# Crystals that contain silicon and their mean nearest-neighbour distance, Poisson's ratio and longitudinal speed of sound

We calculated the mean nearest-neighbour distance, Poisson's ratio and longitudinal speed of sound of 8 crystals that contain silicon with PET-MAD-S 1.6, using UPET 0.3.1. The results are given in the table.

| crystal | structure | mean nearest-neighbour distance (Å) | Poisson's ratio | longitudinal speed of sound (km/s) |
|---|---|---|---|---|
| ZrHf3Si2N2 | Pm | 2.3507 | 0.253 | 5.15 |
| HfTiSi2Ge2 | F222 | 2.6256 | 0.209 | 5.56 |
| W2SiGe | P-6m2 | 2.5160 | 0.232 | 5.68 |
| SiGePb2O8 | C2/m | 1.8766 | 0.320 | 6.19 |
| Hf2Si3C5 | R3m | 1.9351 | 0.311 | 6.41 |
| Si3Pb3N8 | R-3m | 1.9218 | 0.254 | 6.46 |
| Si4GeC | Imm2 | 2.1680 | 0.249 | 7.82 |
| TiSiC2 | R3m | 1.9242 | 0.268 | 9.37 |

SiGePb2O8 has the highest Poisson's ratio, at 0.320, and HfTiSi2Ge2 the lowest, at 0.209. Crystals with a larger mean nearest-neighbour distance mostly have a lower Poisson's ratio. Hf2Si3C5 and Si3Pb3N8 go against this tendency. The mean nearest-neighbour distance of Hf2Si3C5 is larger (1.9351 Å against 1.9218 Å), yet its Poisson's ratio is higher (0.311 against 0.254).